This table covers 11 point defects in crystals that contain germanium. For each, the maximum atomic spin moment and gap between filled and empty levels were computed with HSE06@PBE. GPAW 26.7.0 was used. Before these calculations, the structures had been relaxed with PBE.

| crystal | crystal structure | defect | max. spin moment of an atom (μB) | gap between filled and empty levels (eV) |
|---|---|---|---|---|
| Hf2SiGeO8 | I-4 | Nb-doped, cell of 24 atoms | 0.7 | 2.7 |
| Li6MoGeO8 | P2 | 6.25% F | 0.7 | 2.2 |
| HfGeO4 | I4_1/a | Nb-doped, cell of 24 atoms | 0.7 | 2.3 |
| KNaGeF6 | F-43m | 4.17% O | 0.5 | 3.9 |
| GeSnO4 | Cmmm | F interstitial, cell of 25 atoms | 0.4 | 2.7 |
| ZrGeSn2O8 | I-4 | Sn vacancy (4-fold site), cell of 23 atoms | 0.4 | 1.9 |
| SiGeO4 | Cmmm | N-doped, cell of 24 atoms | 0.3 | 2.5 |
| Ge3N4 | I-43d | 6.25% C | 0.2 | 2.2 |
| SiGeN2O | Cm | 25% Bi | 0.2 | 1.1 |
| GeO2 | P4_12_12 | Al-doped, cell of 24 atoms | 0.1 | 0.7 |
| Ge2Se3S | C2 | Br-doped, +2% biaxial strain in the (100) plane, cell of 36 atoms | 0.1 | 0.5 |

The gap between filled and empty levels ranges from 0.5 eV for Br-doped Ge2Se3S to 3.9 eV for KNaGeF6 with 4.17% O. The gap between filled and empty levels and the maximum atomic spin moment tend to rise together. A larger gap between filled and empty levels is mostly found with a larger maximum atomic spin moment. One exception is the F interstitial in GeSnO4 compared with Li6MoGeO8 with 6.25% F: the F interstitial in GeSnO4 has the larger gap between filled and empty levels of the two (2.7 eV against 2.2 eV), yet its maximum atomic spin moment is smaller (0.4 μB against 0.7 μB).